Minimum direct gap, volume per atom and density for a set of crystals that contain scandium

For 17 crystals that contain scandium, we calculated the minimum direct gap, volume per atom and density with LDA, using SIESTA 5.4.2. The results are collected in the table. The mean atomic mass in the table is not a result of the calculations. It follows directly from the chemical formula.

| crystal | minimum direct gap (eV) | volume per atom (Å³) | density (g/cm³) | mean atomic mass (u) |
|---|---|---|---|---|
| ScAlN2 (C2/m) | 1.606 | 9.6 | 4.312 | 24.99 |
| Sc2AlN3 (C2/c) | 1.411 | 10.1 | 4.363 | 26.49 |
| Sc2GaN3 (C2/c) | 1.418 | 10.5 | 5.340 | 33.61 |
| Sc2TaNbO8 (P2) | 3.693 | 11.2 | 6.071 | 40.98 |
| YSc2GaN4 (C2/m) | 1.034 | 11.4 | 5.541 | 38.07 |
| Sc2InN3 (P-3m1) | 2.066 | 11.4 | 5.984 | 41.13 |
| YSc2GaN4 (P1) | 0.528 | 11.5 | 5.482 | 38.07 |
| YSc2InN4 (P2/m) | 0.626 | 12.1 | 6.007 | 43.71 |
| Sc2Ge2O5 (P-3m1) | 0.908 | 12.4 | 4.676 | 35.02 |
| YScO3 (R-3) | 4.551 | 12.5 | 4.832 | 36.37 |
| Sc2Al3In3N8 (Cmm2) | 1.878 | 12.9 | 5.057 | 39.21 |
| Ba2ScTaO6 (P4/mmm) | 1.001 | 13.5 | 7.365 | 59.66 |
| Ba2ScNbO6 (Fm-3m) | 2.647 | 13.5 | 6.271 | 50.85 |
| Sc2Cd3O6 (R3m) | 0.987 | 13.7 | 5.753 | 47.56 |
| ScNiBi (half-Heusler) | 1.157 | 19.0 | 9.092 | 104.21 |
| ScGe2SbS5 (P3m1) | 0.717 | 20.4 | 4.279 | 52.48 |
| Sc2Ge2Te5 (P-3m1) | 0.640 | 27.1 | 5.936 | 97.02 |

The mean atomic mass and the density tend to move together in this table, although not every pair of crystals follows the pattern. One exception is ScGe2SbS5, whose mean atomic mass of 52.48 u is higher than the 38.07 u of YSc2GaN4 (C2/m), whilst its density, 4.279 g/cm³, is lower than 5.541 g/cm³. Although the atoms of ScGe2SbS5 are heavier than those of YSc2GaN4 (C2/m), they occupy more space (20.4 Å³ per atom against 11.4 Å³). Since density is mean atomic mass over volume per atom, this explains why ScGe2SbS5 has the lower density. The 3 crystals that contain aluminium have a mean density of 4.577 g/cm³, the others one of 5.902 g/cm³. With 9.092 g/cm³, the density of ScNiBi is the highest in this table. The density of ScGe2SbS5, 4.279 g/cm³, is the lowest.